# Calculated maximum zone-centre phonon frequency without LO shift, elastic constant C33 and bulk modulus of crystals of space group R3m

Using MACE 0.3.16 with MACE-MPA-0, maximum zone-centre phonon frequency without LO shift, elastic constant C33 and bulk modulus were computed for 13 crystals of space group R3m, and these values make up the table below.

| crystal | max. phonon at Γ, no LO shift (cm⁻¹) | C33 (GPa) | bulk modulus (GPa) |
|---|---|---|---|
| ZnSiN2 | 966.5 | 367.79 | 163.0 |
| AlInP2 | 408.5 | 155.74 | 84.3 |
| AlIn4N5 | 718.7 | 250.43 | 124.7 |
| TaGaC2 | 574.1 | 208.69 | 151.9 |
| Mn3GaFe3Si | 342.8 | 326.51 | 162.5 |
| YSc2AlN4 | 656.0 | 415.85 | 189.6 |
| Al2Ga2Sb3As | 324.8 | 100.54 | 52.0 |
| Mg3GaInO6 | 607.3 | 212.72 | 129.7 |
| Al3CuAg | 272.9 | 135.17 | 87.3 |
| Sc3AlGaN5 | 662.1 | 445.39 | 212.3 |
| In5P4N | 509.7 | 129.64 | 71.3 |
| AlInSbN | 606.2 | 109.87 | 62.2 |
| CdSnN2 | 599.9 | 211.22 | 121.6 |

The maximum zone-centre phonon frequency without LO shift ranges from 272.9 cm⁻¹ for Al3CuAg up to 966.5 cm⁻¹ for ZnSiN2. Next, set elastic constant C33 against maximum zone-centre phonon frequency without LO shift. On the whole, the crystals with a higher elastic constant C33 are those with a higher maximum zone-centre phonon frequency without LO shift. Compare Mn3GaFe3Si with AlInSbN. With 326.51 GPa against 109.87 GPa, Mn3GaFe3Si has the higher elastic constant C33, and still its maximum zone-centre phonon frequency without LO shift is lower: 342.8 cm⁻¹ against 606.2 cm⁻¹. Averaged over the 7 crystals that contain nitrogen, the maximum zone-centre phonon frequency without LO shift comes to 674.2 cm⁻¹, compared with 421.7 cm⁻¹ for the rest.